**Formation energy, volume per atom and maximum atomic spin moment of crystals that contain potassium**

This table gives formation energy, volume per atom and maximum atomic spin moment for 8 crystals that contain potassium. They were computed in VASP 6.6.1 at the PBE+U level. The mean atomic mass is taken from the formula rather than from the calculations.

```
crystal	mean atomic mass (u)	formation energy (eV/atom)	volume per atom (Å³)	max. spin moment of an atom (μB)
Cs2K4Ni2O5 (P4_2/mnm)	47.66	-1.29	21.5	1.6
RbKNiO2 (C2/c)	43.05	-1.23	19.4	1.8
K2CoAs2O7 (P-42_1m)	33.25	-1.89	17.1	2.7
K2Mn8O17 (C2/m)	29.25	-1.76	12.8	3.4
KCrO2F (P2_1/m)	28.42	-2.06	19.4	2.2
K2Ti4Mn2O13 (C2/m)	27.98	-2.85	12.9	3.1
KFeS2O8 (C2/m)	23.92	-2.00	14.6	4.4
K2MnB2O6 (R-3m)	22.80	-2.35	12.0	3.1
```

The volume per atom is largest for Cs2K4Ni2O5 (21.5 Å³) and smallest for K2MnB2O6 (12.0 Å³). The volume per atom and the maximum atomic spin moment tend to move in opposite directions: a larger volume per atom usually goes with a smaller maximum atomic spin moment. KFeS2O8 departs from this pattern relative to K2MnB2O6. Its volume per atom is larger, 14.6 Å³ against 12.0 Å³, while its maximum atomic spin moment is larger, 4.4 μB against 3.1 μB. Of the crystals, 3 contain manganese. Their mean volume per atom is 12.6 Å³, compared with 18.4 Å³ for the remainder.

Calculations of this kind do not show whether all of these crystals can be made. Some exist only on paper.